Mean nearest-neighbour distance and formation energy of crystals of two elements

Here are the calculated mean nearest-neighbour distance and formation energy of 10 crystals of two elements. Method: MACE-MPA-0, run in MACE.

| crystal | structure | mean nearest-neighbour distance (Å) | formation energy (eV/atom) |
|---|---|---|---|
| Li3Ta | Cu3Au type | 2.876 | 0.798 |
| GeC | wurtzite | 2.003 | 0.383 |
| HfNb3 | P2/m | 2.849 | 0.043 |
| Co3Ni2 | C2/m | 2.479 | −0.002 |
| Pt7Sb | Fm-3m | 2.846 | −0.115 |
| V3Ga | Pm-3n | 2.461 | −0.190 |
| GaTe | I4/mcm | 2.857 | −0.282 |
| YZn | CsCl type | 3.097 | −0.368 |
| V3N | P6_322 | 1.989 | −0.685 |
| Al3Ru2 | I4/mmm | 2.555 | −0.700 |

Of all crystals here, Li3Ta has the highest formation energy (0.798 eV/atom) and Al3Ru2 the lowest formation energy (−0.700 eV/atom). Knowing the mean nearest-neighbour distance of a crystal here does not tell much about its formation energy.